Collected below are the net spin moment per atom and work function of 7 sheets that contain chlorine, obtained from PBEsol calculations carried out with Quantum ESPRESSO 7.5.

```
crystal,net moment per atom (μB),work function (eV)
MgCuCl4,0.2,6.5
VFeCl6,0.4,6.1
FeRuCl6,0.5,6.1
IrRuCl6,0.1,5.8
VCl3,0.5,5.7
FeCl2,1.3,5.3
MgFeBr3Cl,0.7,5.1
```

Within this set, FeCl2 shows the largest net spin moment per atom and IrRuCl6 the smallest. The table shows a general tendency for the net spin moment per atom to decrease with increasing work function, even if individual crystals depart from it. The tendency is not without exceptions. Thus VFeCl6 has a larger work function than IrRuCl6 (6.1 eV against 5.8 eV), yet its net spin moment per atom is larger: 0.4 μB compared with 0.1 μB. Taken together, the 4 crystals that contain iron reach a mean net spin moment per atom of 0.7 μB. For the remaining crystals the mean is 0.3 μB.